Calculated volume per atom, formation energy and density of states near the Fermi level of crystals of space group R-3m that contain gold

This table summarises the volume per atom, formation energy and density of states near the Fermi level of 7 crystals of space group R-3m that contain gold. The values are not measured but were calculated with PBE in CP2K 2026.2. Unlike the other quantities, the mean atomic mass is not calculated but derived from the chemical formula.

| crystal | volume per atom (Å³) | formation energy (eV/atom) | mean atomic mass (u) | DOS within 0.2 eV of the Fermi level (states/eV per atom) |
|---|---|---|---|---|
| SrAu4P2 | 20.40 | -0.277 | 133.9 | 0.21 |
| AgAu | 17.74 | -0.053 | 152.4 | 0.29 |
| Cu4Au | 13.59 | 0.053 | 90.2 | 0.32 |
| MgAu | 19.47 | -0.362 | 110.6 | 0.32 |
| Li4Au | 18.27 | -0.158 | 44.9 | 0.39 |
| AuPd | 16.64 | -0.061 | 151.7 | 0.67 |
| AuPd4 | 15.95 | -0.010 | 124.5 | 1.76 |

The volume per atom ranges from 13.59 Å³ for Cu4Au to 20.40 Å³ for SrAu4P2. In general, the volume per atom decreases as the formation energy increases, although the correspondence is not strict. SrAu4P2 departs from this tendency. Its formation energy is higher than that of MgAu (-0.277 eV/atom against -0.362 eV/atom), yet its volume per atom is larger (20.40 Å³ against 19.47 Å³).